This page collects 8 point defects in crystals that contain aluminium together with their distance to the site's neighbours and change in volume per atom, which we calculated with PET-MAD-S 1.6+D3(BJ) using UPET 0.3.1.

<table>
<tr><th>crystal</th><th>crystal structure</th><th>defect</th><th>mean distance to neighbours (Å)</th><th>change in volume (%)</th></tr>
<tr><td>Al2CS</td><td>R3m</td><td>N-doped, cell of 28 atoms</td><td>1.986</td><td>-1.23</td></tr>
<tr><td>Sc3AlN4</td><td>R-3m</td><td>Ti-doped, cell of 32 atoms</td><td>2.130</td><td>-0.94</td></tr>
<tr><td>Al4Ga4SbAs7</td><td>Pm</td><td>Zn-doped, cell of 32 atoms</td><td>2.437</td><td>-0.32</td></tr>
<tr><td>Al4GaSb5</td><td>R3m</td><td>Si-doped, cell of 40 atoms</td><td>2.455</td><td>-1.17</td></tr>
<tr><td>Al3In2As5</td><td>R3m</td><td>11.1% Ge</td><td>2.489</td><td>0.51</td></tr>
<tr><td>GaAlAs2</td><td>Pmn2_1</td><td>Sn-doped, cell of 32 atoms</td><td>2.589</td><td>1.62</td></tr>
<tr><td>Al4Se3S</td><td>P3m1</td><td>25% Sn</td><td>2.685</td><td>3.05</td></tr>
<tr><td>AlSb</td><td>Cmc2_1</td><td>Mg-doped, +0.5% biaxial strain in the (11-20) plane, cell of 32 atoms</td><td>2.772</td><td>0.51</td></tr>
</table>

Sorting the table by distance to the site's neighbours shows the change in volume per atom mostly rising with it, so crystals with a larger distance to the site's neighbours usually have a larger change in volume per atom. Mg-doped AlSb and Sn-doped GaAlAs2 break the pattern: Mg-doped AlSb has the larger distance to the site's neighbours of the two (2.772 Å versus 2.589 Å), and still its change in volume per atom (0.51 %) is smaller than that of Sn-doped GaAlAs2 (1.62 %). Of all the crystals in the table, Mg-doped AlSb has the largest distance to the site's neighbours at 2.772 Å, while N-doped Al2CS has the smallest at 1.986 Å.